**Lattice parameter a, phonon-limited resistivity at 300 K, lattice parameter b and formation energy of crystals of space group C222 from calculation**

The following table reports calculated lattice parameter a, phonon-limited resistivity at 300 K, lattice parameter b and formation energy for 13 crystals of space group C222, obtained with r2SCAN in the unnamed plane-wave code.

| crystal | a (Å) | resistivity from phonons at 300 K (μΩ cm) | b (Å) | formation energy (eV/atom) |
|---|---|---|---|---|
| TaNb2Ge6 | 4.975 | 54.2 | 8.622 | -0.2861 |
| Ti2TaGe6 | 4.931 | 19.0 | 8.525 | -0.3384 |
| TaW2Ge6 | 4.898 | 66.5 | 8.422 | 0.0848 |
| TaV2Ge6 | 4.871 | 74.1 | 8.377 | -0.1401 |
| Ti2NbSi4Ge2 | 4.811 | 15.1 | 8.324 | -0.4620 |
| Ti2TaSi4Ge2 | 4.805 | 14.3 | 8.312 | -0.4329 |
| TiNb2Si6 | 4.758 | 16.2 | 8.271 | -0.5423 |
| Ti2MoSi4Ge2 | 4.754 | 18.7 | 8.267 | -0.4217 |
| TiTa2Si6 | 4.744 | 14.2 | 8.247 | -0.4983 |
| Ti2TaSi6 | 4.737 | 12.6 | 8.171 | -0.5137 |
| Ti2MoSi6 | 4.684 | 17.2 | 8.121 | -0.5141 |
| NbW2Si6 | 4.681 | 35.8 | 8.049 | -0.3419 |
| TiV2Si6 | 4.603 | 19.2 | 7.936 | -0.4814 |

Of all entries, the phonon-limited resistivity at 300 K is highest for TaV2Ge6, at 74.1 μΩ cm, and lowest for Ti2TaSi6, at 12.6 μΩ cm. A higher formation energy is, for most of the crystals, accompanied by a higher phonon-limited resistivity at 300 K. This trend is not without exceptions. Ti2TaSi4Ge2 has a higher formation energy than Ti2MoSi6 (-0.4329 eV/atom against -0.5141 eV/atom), yet its phonon-limited resistivity at 300 K is lower (14.3 μΩ cm against 17.2 μΩ cm). TiTa2Si6 and TiNb2Si6 provide another counterexample, since TiTa2Si6 combines the higher formation energy of the two (-0.4983 eV/atom vs. -0.5423 eV/atom) with a phonon-limited resistivity at 300 K that is lower than that of TiNb2Si6 (14.2 μΩ cm vs. 16.2 μΩ cm). Each step down the group in the series TiV2Si6 19.2 μΩ cm, TiNb2Si6 16.2 μΩ cm, TiTa2Si6 14.2 μΩ cm is accompanied by a decrease in the phonon-limited resistivity at 300 K. Separating the 9 crystals that contain titanium from the rest gives mean values of the phonon-limited resistivity at 300 K of 16.3 μΩ cm and 57.6 μΩ cm, respectively.